**Calculated Poisson's ratio, elastic constant C11, elastic constant C44 and formation energy of crystals of space group P3m1**

For 17 crystals of space group P3m1, we calculated Poisson's ratio, elastic constant C11, elastic constant C44 and formation energy with SevenNet-0, using SevenNet. The results are given in the following table.

```
crystal      Poisson's ratio  C11 (GPa)  C44 (GPa)  formation energy (eV/atom)
KTlSnF6                0.334      41.76          8                       -2.48
Zn5PbTe6               0.374      56.23          6                       -0.46
Al2Ga3InSb6            0.341      62.90         14                       -0.15
Zn2TeS                 0.377      69.71         12                       -0.58
CdSiSbN                0.405      74.45          5                        0.05
Zn2Cd2SeS3             0.362      80.25         13                       -0.68
ZrHfSnSe6              0.382      82.45         19                       -0.89
Hf2AlCu                0.422      90.66         18                       -0.11
MgCdNF                 0.366      95.70         17                       -0.96
InNi2AgBi              0.397     118.87         18                        0.02
Nb2Cu3Ag               0.436     122.94         35                        0.22
Zr3Ni2RuSi3            0.417     160.01         40                       -0.51
AlInB2N4               0.401     202.61         60                       -0.42
MnFeCo4Ni2             0.343     271.99         71                        0.05
ZrHfMoN3               0.468     274.91         11                       -1.22
ZrSi2C3                0.367     313.98         24                       -0.14
VW7N8                  0.359     535.55         87                       -0.38
```

The elastic constant C11 and the elastic constant C44 tend to rise together: a higher elastic constant C11 usually comes with a higher elastic constant C44. An exception is found in ZrHfMoN3 and ZrHfSnSe6. The elastic constant C11 is 274.91 GPa for ZrHfMoN3 and 82.45 GPa for ZrHfSnSe6, so ZrHfMoN3 has the higher elastic constant C11, while its elastic constant C44, 11 GPa, is lower than that of ZrHfSnSe6, 19 GPa. Among the entries, 5 contain nitrogen. Their mean elastic constant C11 is 236.64 GPa, compared with 122.65 GPa for the rest.